Computed mean nearest-neighbour distance and Debye temperature of crystals of space group Pm that contain lead

Calculated values (PET-OMat-S, UPET 0.3.1) of the mean nearest-neighbour distance and Debye temperature are listed for 10 crystals of space group Pm that contain lead.

| crystal | mean nearest-neighbour distance (Å) | elastic Debye temperature (K) |
|---|---|---|
| Cs4SnPb3I12 | 3.3533 | 87.0 |
| Pb8Te3SeS4 | 3.0243 | 157.4 |
| Ge3PbTe2SeS | 2.7147 | 173.8 |
| Pd4Ge2SnPb | 2.6192 | 231.5 |
| Ge12SnPb3 | 2.5570 | 230.5 |
| ZrCu2PbSe4 | 2.5187 | 225.0 |
| Si7Pb | 2.3967 | 407.8 |
| ZrCu2PbS4 | 2.3951 | 281.7 |
| Si4GePbN8 | 1.7793 | 561.1 |
| Si5PbN8 | 1.7709 | 641.5 |

In most cases, the crystal with the higher Debye temperature has the smaller mean nearest-neighbour distance. This does not hold for Pd4Ge2SnPb and ZrCu2PbSe4. The Debye temperature of Pd4Ge2SnPb, 231.5 K, exceeds the 225.0 K of ZrCu2PbSe4, but the mean nearest-neighbour distance of Pd4Ge2SnPb is larger: 2.6192 Å against 2.5187 Å. The mean nearest-neighbour distance is largest for Cs4SnPb3I12 (3.3533 Å) and smallest for Si5PbN8 (1.7709 Å).